Below you will find 10 crystals of space group P-4m2 with their elastic constant C33, elastic constant C11, elastic constant C44 and bulk modulus, all of them computed with MACE-MPA-0+D3(BJ) in MACE.

<table>
<tr><th>crystal</th><th>C33 (GPa)</th><th>C11 (GPa)</th><th>C44 (GPa)</th><th>bulk modulus (GPa)</th></tr>
<tr><td>ZrHfO4</td><td>303.7</td><td>349.4</td><td>6.46</td><td>187.76</td></tr>
<tr><td>YGaN2</td><td>110.8</td><td>193.9</td><td>29.35</td><td>116.73</td></tr>
<tr><td>YAlN2</td><td>123.5</td><td>236.4</td><td>21.81</td><td>133.48</td></tr>
<tr><td>YScN2</td><td>140.8</td><td>175.7</td><td>45.23</td><td>125.47</td></tr>
<tr><td>AlTlSb2</td><td>63.7</td><td>79.8</td><td>22.55</td><td>51.54</td></tr>
<tr><td>In2CuAgS4</td><td>79.3</td><td>100.6</td><td>22.70</td><td>64.08</td></tr>
<tr><td>Al3BP2N2</td><td>203.6</td><td>228.3</td><td>96.59</td><td>133.85</td></tr>
<tr><td>GaAlAs2</td><td>109.7</td><td>139.2</td><td>48.62</td><td>80.83</td></tr>
<tr><td>GaAlSb2</td><td>78.4</td><td>101.2</td><td>36.42</td><td>58.10</td></tr>
<tr><td>YInN2</td><td>121.8</td><td>167.5</td><td>30.87</td><td>102.91</td></tr>
</table>

There is a general tendency for the bulk modulus and the elastic constant C33 to rise together, though not in every case. YGaN2 and YInN2 go against this. The bulk modulus of YGaN2 is higher (116.73 GPa against 102.91 GPa), but its elastic constant C33 is lower than that of YInN2 (110.8 GPa against 121.8 GPa). Of all the crystals here, ZrHfO4 has the highest bulk modulus (187.76 GPa), while AlTlSb2 has the lowest (51.54 GPa).